## On the mean nearest-neighbour distance and formation energy of crystals of four elements

The table that follows gives calculated values of mean nearest-neighbour distance and formation energy for 7 crystals of four elements. All calculations were run in SIESTA with vdW-DF-cx.

| crystal | structure | mean nearest-neighbour distance (Å) | formation energy (eV/atom) |
|---|---|---|---|
| La2ScAlO6 | R-3 | 2.0344 | -3.78 |
| TiTa2Sn2Se10 | P3m1 | 2.6538 | -0.67 |
| Ti2VMoSi4 | Pmm2 | 2.5959 | -0.43 |
| YSc2AlN4 | P2/m | 2.2229 | -1.97 |
| SrTiNi2Bi2 | R3m | 2.5832 | -0.36 |
| GaSb3Te4Se2 | Cm | 2.8446 | -0.21 |
| Zr2HfCN2 | I4/mmm | 2.2854 | -1.86 |

The table shows a general tendency for the formation energy to rise with the mean nearest-neighbour distance, even if individual crystals depart from it. Counter to this trend, the mean nearest-neighbour distance of TiTa2Sn2Se10 (2.6538 Å) is larger than that of SrTiNi2Bi2 (2.5832 Å), and yet the formation energy of TiTa2Sn2Se10 (-0.67 eV/atom) is lower than that of SrTiNi2Bi2 (-0.36 eV/atom).